This table covers 9 crystals that contain boron. It shows the volume per atom, density and maximum zone-centre phonon frequency without LO shift of each. The values were computed with GFN1-xTB, using tblite.

```
crystal         volume per atom (Å³)  density (g/cm³)  max. phonon at Γ, no LO shift (cm⁻¹)
In4BP5 (Cm)                    23.18             4.48                                 638.5
B3As2P (Imm2)                  12.69             4.65                                 736.7
GaB3As2N2 (Cm)                 12.97             4.48                                1024.9
BN (R3m)                        9.25             2.23                                1254.8
In7BAs2P6 (Pm)                 24.82             4.81                                 563.9
B3PN2 (R32)                    11.98             2.11                                1145.7
GaB5PN5 (Cm)                   12.45             2.50                                1327.4
B3AsP2 (I-4m2)                 12.33             3.80                                 763.6
BN (Fmm2)                       9.28             2.22                                1255.1
```

GaB5PN5 has the highest maximum zone-centre phonon frequency without LO shift in the table, at 1327.4 cm⁻¹. In7BAs2P6 has the lowest, at 563.9 cm⁻¹. The maximum zone-centre phonon frequency without LO shift mostly falls as the density grows. A few crystals may break this pattern. An exception: GaB5PN5 has a density of 2.50 g/cm³, above the 2.11 g/cm³ of B3PN2. Its maximum zone-centre phonon frequency without LO shift, 1327.4 cm⁻¹, is higher than the 1145.7 cm⁻¹ of B3PN2. 5 crystals contain nitrogen. Their mean maximum zone-centre phonon frequency without LO shift is 1201.6 cm⁻¹. The mean for the others is 675.7 cm⁻¹.

These results do not tell us whether every crystal here can be made. Some of them exist only on paper.